**Computed values of volume per atom and band gap in crystals of space group C2/m that contain lead**

The table lists volume per atom and band gap for 9 crystals of space group C2/m that contain lead. All values were calculated with PBE in VASP 6.6.1.

```
crystal    volume per atom (Å³)  band gap (eV)
Ca2SnPbO6                  13.8           0.91
Sr2SnPbO6                  14.6           0.85
Ba2SnPbO6                  15.6           0.34
LaPb2PS6                   24.1           0.00
Pb4SeS3                    27.8           0.48
Pb4TeS3                    29.0           0.59
Cd5PbTe6                   29.9           0.00
Ba3Ge2Pb7                  33.0           0.00
Pb2Te2SeS                  34.9           0.00
```

Going down the group in the series Ca2SnPbO6 0.91 eV, Sr2SnPbO6 0.85 eV, Ba2SnPbO6 0.34 eV, the band gap decreases at every step. The data show an inverse tendency. A larger volume per atom generally comes with a smaller band gap. The tendency does not hold for every pair. For Pb4TeS3, the volume per atom is larger than for Ba2SnPbO6 (29.0 Å³ and 15.6 Å³), but the band gap is larger (0.59 eV and 0.34 eV). Averaged over the 3 crystals that contain oxygen, the band gap is 0.70 eV. Averaged over the others, it is 0.18 eV. Densities from PBE are usually slightly too low. This is because PBE usually gives slightly larger volumes than measured. Calculations of this kind do not establish that a crystal can be made. Some of the crystals here exist only on paper.